# Crystals that contain cobalt compared by elastic constant C33, elastic constant C13 and elastic constant C44

The following table gathers the elastic constant C33, elastic constant C13 and elastic constant C44 of 14 crystals that contain cobalt. All values come from calculations with MEAM, carried out in LAMMPS 22 Jul 2025.

| crystal | structure | C33 (GPa) | C13 (GPa) | C44 (GPa) |
|---|---|---|---|---|
| Mn2Co3Ni3 | P-4m2 | 250.30 | 147.6 | 87.5 |
| MnFe2CoNi8 | P4/mmm | 273.43 | 140.3 | 102.8 |
| Co3Cu4 | R-3m | 278.35 | 135.8 | 51.5 |
| Fe7Co4Ni3 | P4/mmm | 223.02 | 186.2 | 133.2 |
| FeCoNi2 | P4mm | 274.81 | 147.3 | 89.1 |
| CoCu3 | R-3m | 264.13 | 112.6 | 45.6 |
| Co5Cu | P-6m2 | 308.93 | 130.8 | 67.4 |
| Fe3Co2Ni | P4/mmm | 222.18 | 189.7 | 140.0 |
| FeCo6Ni7 | P4/mmm | 276.14 | 170.2 | 109.3 |
| FeCoNi2 | R3m | 368.41 | 99.4 | 24.2 |
| MnCo3Ni | R3m | 308.07 | 123.2 | 65.0 |
| MnFeCo2 | P4/mmm | 240.86 | 174.9 | 122.9 |
| Fe4Co3 | R3 | 342.65 | 130.5 | 55.1 |
| Fe4Co3Ni | P4/mmm | 229.05 | 191.2 | 144.9 |

The table suggests that the elastic constant C33 generally runs against the elastic constant C13: crystals whose elastic constant C13 is higher mostly have an elastic constant C33 that is lower. Looking closely, Co3Cu4 and CoCu3 do not fit the pattern. The elastic constant C13 is 135.8 GPa for Co3Cu4 and 112.6 GPa for CoCu3, while the elastic constant C33 is 278.35 GPa for Co3Cu4 and 264.13 GPa for CoCu3, so the elastic constant C33 of Co3Cu4 is higher.